**Effective electron mass and effective hole mass computed for crystals of two elements**

What follows is a table of effective electron mass and effective hole mass for 8 crystals of two elements, computed with SCAN in GPAW 26.7.0.

| crystal | structure | electron mass (mₑ) | hole mass (mₑ) |
|---|---|---|---|
| CaF2 | fluorite | 0.559 | 1.975 |
| GeO2 | P4_12_12 | 0.436 | 2.598 |
| PbTe | rock salt | 0.135 | 0.097 |
| GeTe | R3m | 0.095 | 0.121 |
| ZnS | wurtzite | 0.196 | 0.491 |
| MgO | wurtzite | 0.364 | 1.080 |
| RbN3 | P4/mmm | 0.630 | 2.132 |
| CsI | CsCl type | 0.296 | 0.996 |

As a rough guide, the crystals whose effective electron mass is larger are mostly also the ones whose effective hole mass is larger. Compare CaF2 with GeO2: the effective electron mass is 0.559 mₑ for CaF2 and 0.436 mₑ for GeO2, so CaF2 has the larger effective electron mass. Even so, its effective hole mass of 1.975 mₑ is smaller than the 2.598 mₑ of GeO2. The effective hole mass is largest for GeO2 (2.598 mₑ) and smallest for PbTe (0.097 mₑ).